Crystals of space group P2_1/c: mean nearest-neighbour distance and band gap

Calculations with HSE06 in the unnamed plane-wave code gave the mean nearest-neighbour distance and band gap of 8 crystals of space group P2_1/c, which are collected in this table.

| crystal | mean nearest-neighbour distance (Å) | band gap (eV) |
|---|---|---|
| HfO2 | 2.0755 | 5.7 |
| ZrO2 | 2.0812 | 5.3 |
| Ag2SO3 | 1.7957 | 3.8 |
| ScTaPb2O6 | 2.1152 | 3.6 |
| LaAs2 | 2.6639 | 0.4 |
| Al2AuPt | 2.5200 | 0.0 |
| PdIrGe2 | 2.4599 | 0.0 |
| Al4RuOs | 2.5544 | 0.0 |

Crystals with a larger mean nearest-neighbour distance mostly had a smaller band gap. One counterexample was LaAs2, whose mean nearest-neighbour distance of 2.6639 Å was larger than that of Al2AuPt, at 2.5200 Å. Its band gap, 0.4 eV, was nevertheless larger than the 0.0 eV found for Al2AuPt.